## Volume per atom and elastic constant C13 of crystals of space group I-42m, calculated

Scope: 6 crystals of space group I-42m. Quantities: volume per atom and elastic constant C13. All were calculated with PBEsol in Quantum ESPRESSO 7.5.

| crystal | volume per atom (Å³) | C13 (GPa) |
|---|---|---|
| GaAl3N4 | 10.69 | 155.2 |
| B4AsP3 | 12.04 | 79.6 |
| InB3P4 | 14.29 | 79.9 |
| Rb3TaO8 | 16.47 | 15.4 |
| Cu2HgCl4 | 23.28 | 14.6 |
| Cu2HgI4 | 31.60 | 15.6 |

Crystals with a higher elastic constant C13 mostly have a smaller volume per atom. Compare InB3P4 and B4AsP3. Elastic constant C13: 79.9 GPa and 79.6 GPa. Volume per atom: 14.29 Å³ and 12.04 Å³. So InB3P4 has the higher elastic constant C13 but the larger volume per atom.

Cu2HgI4 has the largest volume per atom in the table, at 31.60 Å³. GaAl3N4 has the smallest, at 10.69 Å³. Compare Rb3TaO8 and Cu2HgI4. Elastic constant C13: 15.4 GPa and 15.6 GPa, almost equal. Volume per atom: 16.47 Å³ and 31.60 Å³, clearly apart.